# Calculated Drude plasma energy, electron–phonon coupling constant, density and phonon-limited resistivity at 300 K for crystals that contain aluminium

This section reports calculated values of the Drude plasma energy, electron–phonon coupling constant, density and phonon-limited resistivity at 300 K for 7 crystals that contain aluminium. All calculations were carried out in the unnamed code at the r2SCAN level.

| crystal | structure | Drude plasma energy (eV) | electron–phonon coupling λ | density (g/cm³) | resistivity from phonons at 300 K (μΩ cm) |
|---|---|---|---|---|---|
| YAl2Si2 | P-3m1 | 4.7 | 0.3 | 3.3 | 15 |
| TiAl2 | Cmcm | 3.7 | 0.5 | 3.5 | 34 |
| Al3RhRu2 | Cmmm | 6.4 | 0.3 | 8.1 | 8 |
| AlNiCu2 | P4/mmm | 6.5 | 0.2 | 7.6 | 7 |
| Al2Ni | P2_1/m | 4.6 | 0.4 | 4.7 | 21 |
| AlGaIr2 | P4/mmm | 4.6 | 0.2 | 14.7 | 8 |
| AlRh | CsCl type | 5.0 | 0.1 | 8.2 | 4 |

Crystals with a higher density tend to have a smaller electron–phonon coupling constant, although the relation is not strict. Against this tendency, Al2Ni has a higher density than YAl2Si2 (4.7 g/cm³ and 3.3 g/cm³) but a larger electron–phonon coupling constant (0.4 and 0.3). A similar density does not imply a similar electron–phonon coupling constant. For Al3RhRu2 and AlRh, the density is 8.1 g/cm³ and 8.2 g/cm³, respectively, while the electron–phonon coupling constant is 0.3 and 0.1.